We report the substitution energy, change in volume per atom and distance to the site's neighbours of 19 strontium-doped crystals, calculated at the MACE-MPA-0 level with MACE 0.3.16.

| crystal | crystal structure | defect | substitution energy (eV) | change in volume (%) | mean distance to neighbours (Å) |
|---|---|---|---|---|---|
| Ba2ZrO4 | I4/mmm | Sr-doped, cell of 35 atoms | 0.020 | -0.821 | 2.86 |
| KAuC2N2 | R-3 | Sr-doped, cell of 36 atoms | -2.145 | -0.952 | 2.64 |
| Sc2AlInN4 | C2/m | Sr-doped, cell of 32 atoms | 3.474 | 3.602 | 2.43 |
| EuB6 | Pm-3m | Sr-doped, cell of 28 atoms | 0.217 | 0.590 | 3.07 |
| La3Ag4Sn4 | Immm | Sr-doped, cell of 33 atoms | 0.524 | 0.407 | 3.41 |
| BaNaPdH3 | P6_3/mmc | Sr-doped, cell of 36 atoms | -0.802 | 2.085 | 2.50 |
| NaScO2 | R-3m | Sr-doped, +4.5% biaxial strain in the (0001) plane, cell of 28 atoms | -0.825 | 1.958 | 2.53 |
| LuPO4 | I4_1/amd | Sr-doped, cell of 36 atoms | 4.344 | 4.890 | 2.45 |
| GdYPt2Bi2 | R3m | Sr-doped, cell of 24 atoms | 1.031 | 1.204 | 3.03 |
| BaScGeH | P-6m2 | Sr-doped, cell of 32 atoms | -0.027 | -1.564 | 2.64 |
| YSc2AlN4 | P2/m | Sr-doped, cell of 32 atoms | 3.417 | 4.011 | 2.43 |
| Ba2HfTiO6 | Fm-3m | Sr-doped, cell of 40 atoms | -0.128 | -0.678 | 2.87 |
| BaB6 | Pm-3m | Sr-doped, cell of 28 atoms | -0.245 | -1.167 | 3.11 |
| KZnP | P6_3/mmc | Sr-doped, −1% biaxial strain in the (0001) plane, cell of 24 atoms | -0.612 | -2.222 | 3.40 |
| Y3ScCu4 | Im-3m | Sr-doped, cell of 32 atoms | 0.487 | 2.172 | 3.22 |
| LaIrSi3 | I4mm | Sr-doped, cell of 25 atoms | 1.217 | 0.051 | 3.30 |
| K | bcc | Sr-doped, cell of 32 atoms | 0.421 | -1.277 | 4.53 |
| CaCuO2 | P4/mmm | Sr-doped, cell of 32 atoms | 0.351 | 1.509 | 2.60 |
| CaMgC2N4 | C2/m | Sr-doped, cell of 32 atoms | 0.401 | 2.144 | 2.56 |

The distance to the site's neighbours and the change in volume per atom broadly move in opposite directions: where the former is larger, the latter is usually smaller. One exception is Sr-doped La3Ag4Sn4 relative to Sr-doped BaScGeH. The distance to the site's neighbours is 3.41 Å for Sr-doped La3Ag4Sn4 and 2.64 Å for Sr-doped BaScGeH, but the change in volume per atom of Sr-doped La3Ag4Sn4, 0.407 %, is larger than the -1.564 % of Sr-doped BaScGeH. The tendency is broken too by Sr-doped Y3ScCu4 relative to Sr-doped KAuC2N2: despite the larger distance to the site's neighbours of Sr-doped Y3ScCu4 (3.22 Å, against 2.64 Å for Sr-doped KAuC2N2), the change in volume per atom of Sr-doped Y3ScCu4 (2.172 %) is larger than that of Sr-doped KAuC2N2 (-0.952 %). The mean change in volume per atom is -1.484 % for the 3 crystals that contain potassium and 1.275 % for all others. Only neutral defects are considered, and their energies correspond to atoms being exchanged with the pure elements.